This table shows the distance to the site's neighbours, change in volume per atom and substitution energy of 8 tin-doped crystals. None of the values is measured: all were calculated in UPET 0.3.1 with PET-MAD-S 1.6.

| crystal | crystal structure | defect | mean distance to neighbours (Å) | change in volume (%) | substitution energy (eV) |
|---|---|---|---|---|---|
| TiN | rock salt | Sn-doped, cell of 32 atoms | 2.16 | 2.1 | 6.1 |
| GaAlAs2 | R3m | Sn-doped, cell of 28 atoms | 2.57 | 1.9 | 2.0 |
| LaRhGe3 | I4mm | Sn-doped, cell of 25 atoms | 2.69 | 1.7 | 0.2 |
| SiGe | Imm2 | Sn-doped, cell of 32 atoms | 2.54 | 1.7 | 0.5 |
| Al4Ga2As5P | Cm | Sn-doped, cell of 36 atoms | 2.57 | 1.6 | 2.7 |
| In2Pt8As | P4/mmm | Sn-doped, cell of 44 atoms | 2.84 | 0.0 | 0.3 |
| Ga3SbS4 | I4/mmm | Sn-doped, cell of 32 atoms | 2.75 | -0.1 | -0.7 |
| Sc2InN3 | P-3m1 | Sn-doped, cell of 48 atoms | 2.24 | -0.1 | 0.2 |

Of all the crystals listed, Sn-doped TiN has the highest substitution energy, at 6.1 eV. The lowest substitution energy belongs to Sn-doped Ga3SbS4, at -0.7 eV. If we compare the substitution energy with the change in volume per atom, we see a general tendency for a higher substitution energy to come with a larger change in volume per atom. The tendency is not without exceptions. Compare Sn-doped Al4Ga2As5P with Sn-doped LaRhGe3: the substitution energy of Sn-doped Al4Ga2As5P, 2.7 eV, is higher than the 0.2 eV of Sn-doped LaRhGe3, and yet the change in volume per atom of Sn-doped Al4Ga2As5P, 1.6 %, is smaller than that of Sn-doped LaRhGe3, 1.7 %.